I calculated the densities of states near the Fermi level of 11 crystals of two elements with revPBE+D3(BJ) in Quantum ESPRESSO 7.5. The results are in the table. The structures used here were relaxed beforehand with PBEsol. For completeness: the mean atomic mass is derived from the formula alone.

```json
[
  {"crystal": "CaSi", "structure": "Cmcm", "mean atomic mass (u)": 34.1, "DOS within 0.2 eV of the Fermi level (states/eV per atom)": 0.440},
  {"crystal": "CuO", "structure": "P4_2/mmc", "mean atomic mass (u)": 39.8, "DOS within 0.2 eV of the Fermi level (states/eV per atom)": 0.566},
  {"crystal": "Li3Hg", "structure": "Fm-3m", "mean atomic mass (u)": 55.4, "DOS within 0.2 eV of the Fermi level (states/eV per atom)": 0.409},
  {"crystal": "Ag2F", "structure": "CdI2 type", "mean atomic mass (u)": 78.2, "DOS within 0.2 eV of the Fermi level (states/eV per atom)": 0.119},
  {"crystal": "CaSn", "structure": "Cmcm", "mean atomic mass (u)": 79.4, "DOS within 0.2 eV of the Fermi level (states/eV per atom)": 0.495},
  {"crystal": "BaSi", "structure": "Cmcm", "mean atomic mass (u)": 82.7, "DOS within 0.2 eV of the Fermi level (states/eV per atom)": 0.296},
  {"crystal": "GeSn", "structure": "P-3m1", "mean atomic mass (u)": 95.7, "DOS within 0.2 eV of the Fermi level (states/eV per atom)": 0.219},
  {"crystal": "Ag3Au", "structure": "Cu3Au type", "mean atomic mass (u)": 130.1, "DOS within 0.2 eV of the Fermi level (states/eV per atom)": 0.304},
  {"crystal": "Ag3Au", "structure": "R-3m", "mean atomic mass (u)": 130.1, "DOS within 0.2 eV of the Fermi level (states/eV per atom)": 0.253},
  {"crystal": "Ag3Au", "structure": "P6_3/mmc", "mean atomic mass (u)": 130.1, "DOS within 0.2 eV of the Fermi level (states/eV per atom)": 0.295},
  {"crystal": "GaBi", "structure": "zinc blende", "mean atomic mass (u)": 139.4, "DOS within 0.2 eV of the Fermi level (states/eV per atom)": 0.091}
]
```

Of the crystals in the table, CuO has the highest density of states near the Fermi level, 0.566 states/eV per atom, and GaBi the lowest density of states near the Fermi level, 0.091 states/eV per atom. On the whole, the density of states near the Fermi level is lower where the mean atomic mass is higher. Ag3Au (Cu3Au type) and Ag2F go against this. The mean atomic mass of Ag3Au (Cu3Au type) is higher (130.1 u against 78.2 u), but its density of states near the Fermi level is higher (0.304 states/eV per atom against 0.119 states/eV per atom). Ag2F and CaSn have nearly the same mean atomic mass (78.2 u and 79.4 u) but clearly different densities of states near the Fermi level (0.119 states/eV per atom and 0.495 states/eV per atom).